### Crystals that contain strontium compared by band gaps

Using VASP 6.6.1 and r2SCAN+rVV10, the band gaps were calculated for 10 crystals that contain strontium, as listed in the table below. Before these calculations, all structures had been relaxed with rev-vdW-DF2. The mean atomic mass needs no calculation, since the formula alone fixes it.

\begin{tabular}{lrrr}
\hline
crystal & structure & mean atomic mass (u) & band gap (eV) \\
\hline
SrLaC12 & P4/mmm & 26 & 0.0 \\
SrSiN2 & P-6m2 & 36 & 0.0 \\
Sr3As4P2Cl4 & P3m1 & 59 & 0.0 \\
SrSnO2 & P4mm & 60 & 1.3 \\
Sr2N & R-3m & 63 & 0.0 \\
SrGeI2F2 & R-3m & 75 & 2.6 \\
Sr2Pb2SO3 & Fmm2 & 84 & 0.8 \\
SrSnI2Br2 & R3m & 103 & 2.3 \\
Sr2Bi2Se5 & P-3m1 & 110 & 0.9 \\
SrPbPI & R3m & 113 & 1.8 \\
\hline
\end{tabular}

A larger band gap tends to come with a higher mean atomic mass in this table. SrGeI2F2 and Sr2Bi2Se5 go against this: SrGeI2F2 has a band gap of 2.6 eV and Sr2Bi2Se5 one of 0.9 eV, but the mean atomic mass is 75 u for SrGeI2F2 and 110 u for Sr2Bi2Se5, so that of SrGeI2F2 is lower. For the 3 crystals that contain iodine, the mean band gap is 2.2 eV, while the other crystals average 0.4 eV.